Entries: 8 crystals that contain oxygen. Columns: minimum direct gaps, as calculated with HSE06@PBE in GPAW 26.7.0. Relaxation was done separately, with PBEsol, ahead of these calculations. Only the mean atomic mass is not computed here. It is derived from the formula.

| crystal | minimum direct gap (eV) | mean atomic mass (u) |
|---|---|---|
| HfWO5 (Pmma) | 1.82 | 63.19 |
| TaBiO4 (Cmmm) | 3.07 | 75.65 |
| CaHgO2 (R-3m) | 4.35 | 68.17 |
| SnSiO4 (F-43m) | 4.89 | 35.13 |
| Y2TaNbO8 (Pnc2) | 5.11 | 48.30 |
| SiGeO4 (P2_12_12) | 5.23 | 27.45 |
| Y2O3 (R-3c) | 6.30 | 45.16 |
| CaSO4 (Cmcm) | 8.62 | 22.69 |

The minimum direct gap is largest for CaSO4 and smallest for HfWO5, at 8.62 eV and 1.82 eV. Crystals with a higher mean atomic mass mostly have a smaller minimum direct gap. The comparison between TaBiO4 and HfWO5 breaks the pattern. The mean atomic mass is 75.65 u for TaBiO4 and 63.19 u for HfWO5, but the minimum direct gap of TaBiO4, 3.07 eV, is larger than the 1.82 eV found for HfWO5.